Change in volume per atom and distance to the site's neighbours for a set of point defects in crystals that contain rhenium

The table below lists the calculated change in volume per atom and distance to the site's neighbours of 13 point defects in crystals that contain rhenium, obtained with PBE+D3(BJ) in VASP.

```
crystal     crystal structure                      defect  change in volume (%)  mean distance to neighbours (Å)
ReW3Se2S6                  Cm                       25% P                  −0.6                           2.4218
ReMo2S6                    Cm                     4.17% P                   0.0                           2.4329
ReW2MoS8                 Pmm2  Ta-doped, cell of 24 atoms                   0.9                           2.4366
ReMoS4                   C2/m  Se-doped, cell of 24 atoms                   1.3                           2.5355
ReMo3Se3S5                 Pm  As-doped, cell of 24 atoms                  −0.4                           2.5480
ReMoTeS3                 P3m1  Se-doped, cell of 24 atoms                  −0.6                           2.5620
ReSnS4                  P-6m2  Se-doped, cell of 24 atoms                   0.8                           2.5784
ReSeS                     P-1                      25% Cl                   2.0                           2.6151
HfReSe2S2               P-6m2  Br-doped, cell of 24 atoms                   1.8                           2.7195
ReMoSe2S2                C2/m                    12.5% Sb                   1.2                           2.7654
TaReMo2S8                Imm2                    12.5% Sb                   4.2                           2.7876
VReS4                   P-6m2                      25% Sb                   9.5                           2.7908
ReMo3Se4S4                 Pm                    12.5% Br                   3.5                           2.8220
```

Next, set change in volume per atom against distance to the site's neighbours. On the whole, the crystals with a larger change in volume per atom are those with a larger distance to the site's neighbours. Compare Ta-doped ReW2MoS8 with Se-doped ReMoTeS3. With 0.9 % against −0.6 %, Ta-doped ReW2MoS8 has the larger change in volume per atom, and still its distance to the site's neighbours is smaller: 2.4366 Å against 2.5620 Å.